**Table of densities of states near the Fermi level for crystals that contain vanadium**

For 6 crystals that contain vanadium I computed densities of states near the Fermi level at the RPBE level in VASP. The table gives the values. I took the crystal structures from a previous relaxation with LDA. I did not calculate the mean atomic mass. It is taken from the formula of each crystal.

| crystal | structure | DOS within 0.2 eV of the Fermi level (states/eV per atom) | mean atomic mass (u) |
|---|---|---|---|
| VBC | P-6m2 | 0.62 | 24.6 |
| VWO5 | I4mm | 0.30 | 45.0 |
| TaVS5 | Pm | 0.45 | 56.0 |
| HfVN2 | P-6m2 | 0.42 | 64.4 |
| Ta2VC3 | Immm | 0.41 | 74.8 |
| TaVF | Cm | 0.50 | 83.6 |

The largest value of density of states near the Fermi level in this set, 0.62 states/eV per atom, is that of VBC. The smallest, 0.30 states/eV per atom, is that of VWO5. Within this set, the density of states near the Fermi level does not follow the mean atomic mass in any recognizable manner.